### Table of elastic constant C11, bulk modulus, transverse speed of sound and elastic constant C13 for crystals that contain oxygen

Calculated values (PBE, the unnamed code) of the elastic constant C11, bulk modulus, transverse speed of sound and elastic constant C13 for 13 crystals that contain oxygen follow.

\begin{tabular}{lrrrr}
\hline
crystal & C11 (GPa) & bulk modulus (GPa) & transverse speed of sound (km/s) & C13 (GPa) \\
\hline
AlInO3 (R32) & 330.0 & 186.2 & 3.80 & 108.2 \\
ReMoO6 (P4mm) & 344.0 & 177.9 & 4.02 & 103.1 \\
SrCaNb2O6 (P4/mmm) & 356.4 & 176.2 & 3.78 & 87.9 \\
MgCoO3 (R-3) & 305.5 & 168.1 & 4.27 & 98.2 \\
Mg2HfSnO6 (R3) & 284.0 & 157.1 & 3.74 & 93.2 \\
LaSc2AlO6 (R3) & 271.9 & 153.9 & 3.66 & 93.3 \\
Ba2ZrSnO6 (P4/mmm) & 268.5 & 142.8 & 3.72 & 79.6 \\
ZnO (P6\_3mc) & 188.4 & 129.0 & 2.74 & 87.8 \\
YTlO3 (R32) & 200.2 & 122.8 & 2.25 & 86.7 \\
Sc2InCuO4 (P-6m2) & 203.4 & 120.9 & 3.28 & 67.3 \\
BaSnSO2 (P4/mmm) & 183.7 & 87.1 & 3.14 & 28.8 \\
NbPO5 (P4/nmm) & 276.2 & 78.6 & 3.59 & 40.7 \\
AlPO4 (I-4) & 68.2 & 21.9 & 3.32 & 15.0 \\
\hline
\end{tabular}

Of all entries, AlInO3 has the highest bulk modulus, at 186.2 GPa, and AlPO4 the lowest, at 21.9 GPa. On the whole, sorting by elastic constant C13 also sorts by bulk modulus, with some departures. The tendency fails for LaSc2AlO6 and SrCaNb2O6. Although LaSc2AlO6 has the higher elastic constant C13 (93.3 GPa against 87.9 GPa), its bulk modulus is lower (153.9 GPa against 176.2 GPa).

Some of these crystals exist only on paper. Calculations of this kind cannot tell which ones can be made.